Calculations with PET-OMAD-S, performed in UPET 0.3.1, provide the formation energy and volume per atom of the 18 crystals of space group Imm2 that contain nitrogen gathered in the following table. Unlike the other columns, the mean atomic mass is fixed by the formula and needs no calculation.

| crystal | mean atomic mass (u) | formation energy (eV/atom) | volume per atom (Å³) |
|---|---|---|---|
| MgZnW2N4 | 64.2 | -0.77 | 9.73 |
| WMoN2 | 77.0 | -0.42 | 9.99 |
| W2MoN3 | 84.3 | -0.38 | 10.03 |
| Hf3C3N8 | 48.8 | -0.25 | 10.09 |
| Nb5V2C3N4 | 47.0 | -0.91 | 10.21 |
| LuAlGaN3 | 52.3 | -0.95 | 10.32 |
| Sc3GaInN5 | 38.9 | -1.22 | 11.12 |
| ZrHfNbN3 | 67.4 | -1.71 | 11.23 |
| YScAlN3 | 33.8 | -1.59 | 11.39 |
| Ti2VMoN2 | 45.1 | -1.11 | 11.64 |
| TiMo3CN | 60.3 | -0.52 | 11.95 |
| Zr2HfCN2 | 66.8 | -1.69 | 11.95 |
| Ti2WMoCN | 66.9 | -0.72 | 12.20 |
| AlGaInN3 | 42.3 | -0.66 | 12.32 |
| Hf3Pb3N8 | 90.7 | -0.36 | 14.17 |
| Zr8Te3SeN8 | 65.2 | -1.62 | 16.00 |
| InB2PN2 | 32.6 | -0.51 | 16.37 |
| In3AsN2 | 74.6 | 0.04 | 18.92 |

At one end of the range stands In3AsN2, with a volume per atom of 18.92 Å³, and at the other MgZnW2N4, with 9.73 Å³. Within this table, the volume per atom and the mean atomic mass show no clear relation to each other. For the 4 entries that contain indium, the mean volume per atom comes to 14.68 Å³. The other entries average 11.49 Å³.